Results for crystals of space group P31m: formation energy and lattice parameter c

For 9 crystals of space group P31m, the formation energy and lattice parameter c were calculated with WC, using SIESTA 5.4.2. The results are collected in the following table. The mean atomic mass was not a result of the calculations. It followed directly from the formula.

```
crystal     mean atomic mass (u)  formation energy (eV/atom)  c (Å)
Al5GaN6                    24.06                     -1.5025  5.046
ZnCd5Te6                  116.09                     -0.2540  7.361
AlIn5N6                    57.09                     -0.3672  5.627
MgZn2Si3N6                 26.95                     -0.8671  5.257
AlGa3In2N6                 45.82                     -0.6529  5.358
Al2Ga3InN6                 38.50                     -0.9369  5.221
In6SbAs2P3                 87.79                     -0.1475  7.059
ScIn5N6                    58.59                     -0.4410  5.694
Zn6Te3Se2S                 80.42                     -0.4478  6.703
```

- As a tendency, the mean atomic mass increased along with the lattice parameter c across the table.
- An exception was found in MgZn2Si3N6 and Al2Ga3InN6. Although the lattice parameter c was larger for MgZn2Si3N6 (5.257 Å) than for Al2Ga3InN6 (5.221 Å), the mean atomic mass of MgZn2Si3N6 was lower: 26.95 u against 38.50 u.
- For the 6 crystals that contain nitrogen, the mean lattice parameter c was 5.367 Å. For the rest of the table it was 7.041 Å.

Not all of these crystals were necessarily possible to make. The calculations did not decide this, and some existed only on paper.